The table below lists the density, formation energy and volume per atom of 15 crystals of three elements, all calculated with r2SCAN in VASP 6.6.1.

| crystal | density (g/cm³) | formation energy (eV/atom) | volume per atom (Å³) |
|---|---|---|---|
| B2PN (P3m1) | 3.1 | -0.317 | 8.785 |
| GaAl3N4 (Pm) | 4.0 | -1.435 | 10.649 |
| Hf5InN6 (C2/m) | 12.9 | -1.540 | 11.697 |
| TiNbO4 (Cm) | 4.5 | -3.049 | 12.688 |
| Al3Cu2Ru (Fmm2) | 6.3 | -0.216 | 13.602 |
| ScSbO3 (R-3) | 5.2 | -2.520 | 13.689 |
| In2CdO4 (spinel) | 6.9 | -1.720 | 14.010 |
| Sc3AlO (Pm-3m) | 3.5 | -1.587 | 16.813 |
| RbIn6Au4 (P-6m2) | 10.0 | -0.326 | 23.656 |
| Si3Ge2Sn3 (P1) | 5.1 | 0.288 | 23.728 |
| La2Mg3Cd5 (Amm2) | 5.9 | -0.224 | 25.879 |
| GaBi3Br3 (Pm-3m) | 6.9 | -0.234 | 32.423 |
| BaMg2Sb2 (P-3m1) | 4.4 | -0.946 | 32.720 |
| GeSn3Pb4 (Cm) | 7.1 | 0.148 | 36.871 |
| Cs2IBr (P4/mmm) | 4.4 | -2.002 | 44.697 |

The density is highest for Hf5InN6 (12.9 g/cm³) and lowest for B2PN (3.1 g/cm³). Formation energy and density do not appear to be connected in any clear way across these crystals. Splitting the table, the 3 crystals that contain indium average 9.9 g/cm³ in density, and the rest average 5.0 g/cm³.